Crystals that contain aluminium: computed minimum direct gaps

For 13 crystals that contain aluminium, the minimum direct gaps were obtained from LDA calculations carried out in Quantum ESPRESSO, and the results are compiled below. All calculations were carried out on structures previously relaxed with PBE. The mean atomic mass column is determined by the formula of each crystal, not by the calculations.

```
crystal    structure  mean atomic mass (u)  minimum direct gap (eV)
AlGa2As3        Imm2                    65                     0.45
Al4GaBN6        P3m1                    23                     3.47
Rb6AlGaO6         Cm                    50                     2.22
AlPO4         P3_121                    20                     5.49
RbAlSiO4        P6_3                    29                     4.33
Al2BN3        Cmc2_1                    18                     4.73
GaAlN2        Pmn2_1                    31                     2.78
Al2B3N5           Cm                    16                     2.93
Al5SbAs3P        R3m                    51                     0.46
ScAl2InO6     P2_1/c                    31                     1.85
ScAlGa2O6         Cm                    31                     2.70
Al2O3            R3m                    20                     3.93
Rb6ScAlO6         Cm                    49                     2.30
```

A broad inverse correlation between mean atomic mass and minimum direct gap is observed, with a higher mean atomic mass mostly going together with a smaller minimum direct gap. One counterexample is found in RbAlSiO4, whose mean atomic mass is higher than that of Al2B3N5 (29 u against 16 u) while its minimum direct gap is larger (4.33 eV against 2.93 eV).